### A table of volume per atom, density and band gap for crystals of space group Amm2

Here we have 12 crystals of space group Amm2, and for each one the table lists the volume per atom, density and band gap, all calculated with HSE06 in VASP 6.6.1.

| crystal | volume per atom (Å³) | density (g/cm³) | band gap (eV) |
|---|---|---|---|
| Li8SnPbO8 | 10.67 | 4.4 | 3.58 |
| Li8GeSnO8 | 10.00 | 3.5 | 5.12 |
| AlGa2InAs4 | 24.13 | 5.0 | 1.21 |
| Li8SiSnO8 | 9.71 | 3.1 | 5.30 |
| Ca8Bi3SbO2 | 26.44 | 4.9 | 1.52 |
| ZnIn2SnP4 | 24.21 | 4.6 | 0.68 |
| ZnSiO3 | 13.10 | 3.6 | 4.84 |
| ZnCd3Se3S | 26.59 | 5.2 | 1.54 |
| Zn4AlGaAg2Se8 | 23.98 | 5.2 | 1.97 |
| ZnSnO3 | 16.82 | 4.6 | 2.18 |
| Al3GaP4 | 20.44 | 2.8 | 2.29 |
| Mg4GaInAg2S8 | 22.90 | 3.4 | 3.10 |

The 5 crystals that contain zinc have a mean density of 4.6 g/cm³, and the rest a mean of 3.9 g/cm³. Most of the time, the crystal with the larger band gap is the one with the lower density. Not every pair fits. With 1.97 eV, Zn4AlGaAg2Se8 has a larger band gap than ZnIn2SnP4 (0.68 eV), and still its density of 5.2 g/cm³ is higher than that of ZnIn2SnP4, 4.6 g/cm³.